### Results for crystals that contain germanium: density of states at the Fermi level and volume per atom

The table below holds the density of states at the Fermi level and volume per atom of 6 crystals that contain germanium, obtained from PBE calculations performed in CP2K.

| crystal | structure | DOS at the Fermi level (states/eV per atom) | volume per atom (Å³) |
|---|---|---|---|
| NbGe2 | Fddd | 0.5 | 16.782 |
| Ta2SiGe | Pmmm | 0.4 | 16.443 |
| Zr2SiGe | Pmmm | 0.4 | 18.957 |
| Ge3C | R3m | 0.1 | 18.037 |
| CaGe2 | R-3m | 0.1 | 24.437 |
| SiGe2Sn | P3m1 | 0.1 | 26.035 |

A higher density of states at the Fermi level mostly goes with a smaller volume per atom. Compared with Ta2SiGe, NbGe2 has a higher density of states at the Fermi level, 0.5 states/eV per atom against 0.4 states/eV per atom, and nevertheless a larger volume per atom, 16.782 Å³ against 16.443 Å³.